Calculated band gap, density, effective electron mass and volume per atom for crystals of four elements

Here are 7 crystals of four elements with their band gap, density, effective electron mass and volume per atom, calculated with PBEsol using VASP. Band gaps calculated with PBEsol are usually smaller than measured ones.

| crystal | band gap (eV) | density (g/cm³) | electron mass (mₑ) | volume per atom (Å³) |
|---|---|---|---|---|
| AlGaB2O6 (R32) | 4.58 | 4.299 | 0.694 | 8.278 |
| Mg2Hg2Se3S (Fmm2) | 0.65 | 5.618 | 0.087 | 26.557 |
| Mg2Zn2CdO5 (R3m) | 0.59 | 4.881 | 0.192 | 12.648 |
| ScAl2In3N6 (P2/m) | 0.97 | 6.609 | 0.179 | 11.043 |
| K2Ca2BrCl5 (Cmmm) | 4.44 | 2.224 | 0.443 | 31.019 |
| Li2TaNbO6 (P4/m) | 2.01 | 5.656 | 0.441 | 11.266 |
| TaNbAg2O6 (C2) | 1.47 | 6.060 | 0.739 | 16.047 |

Looking at effective electron mass, TaNbAg2O6 comes out highest at 0.739 mₑ and Mg2Hg2Se3S lowest at 0.087 mₑ. On the whole, the band gap rises with the effective electron mass in this table.

TaNbAg2O6 and K2Ca2BrCl5 go the other way. The effective electron mass is 0.739 mₑ for TaNbAg2O6 and 0.443 mₑ for K2Ca2BrCl5, so larger for TaNbAg2O6, but the band gap of TaNbAg2O6 is smaller, 1.47 eV against 4.44 eV. Although K2Ca2BrCl5 and Li2TaNbO6 are nearly matched in effective electron mass (0.443 mₑ and 0.441 mₑ), their band gap is quite different, 4.44 eV for K2Ca2BrCl5 and 2.01 eV for Li2TaNbO6.